The following values of minimum direct gap and electron affinity were obtained from r2SCAN calculations in the unnamed plane-wave code for 16 films with (11-20) faces.

```
crystal           crystal structure              film  minimum direct gap (eV)  electron affinity (eV)
SrBi2O6(11-20)                P-31m             5.6 Å                      1.4                    6.02
InN(11-20)                 wurtzite             3.6 Å                      1.5                    4.29
Al3As2P(11-20)                 P3m1             8.0 Å                      1.8                    4.17
InP(11-20)                 wurtzite             6.3 Å                      1.8                    4.13
InCuO2(11-20)                  R-3m             6.7 Å                      0.5                    4.10
RbSbF6(11-20)                   R-3            15.5 Å                      6.2                    3.96
In3AsP2(11-20)                 P3m1             8.5 Å                      1.5                    3.89
AlInP2(11-20)                   R3m             4.0 Å                      2.5                    3.58
Si2GeSn(11-20)                  R3m  10.2 Å, H-capped                      1.2                    3.46
SiGe(11-20)                    P3m1   6.0 Å, H-capped                      1.8                    3.08
ScZnGaO4(11-20)                 R3m             8.2 Å                      3.1                    3.00
YScInN3(11-20)                 P3m1            10.1 Å                      1.3                    2.46
ZrZnN2(11-20)                  P3m1             6.5 Å                      2.7                    2.03
La2MgHfO6(11-20)                R-3             5.7 Å                      4.2                    1.65
CaClF(11-20)               P6_3/mmc             9.8 Å                      5.7                    1.04
K2PtC2(11-20)                 P-3m1             5.2 Å                      1.1                    0.37
```

Within this table, the electron affinity and the minimum direct gap appear to be unrelated. The electron affinity ranges from 0.37 eV for K2PtC2(11-20) to 6.02 eV for SrBi2O6(11-20). Although the electron affinity of RbSbF6(11-20) (3.96 eV) is close to that of In3AsP2(11-20) (3.89 eV), their minimum direct gap differs clearly: 6.2 eV against 1.5 eV.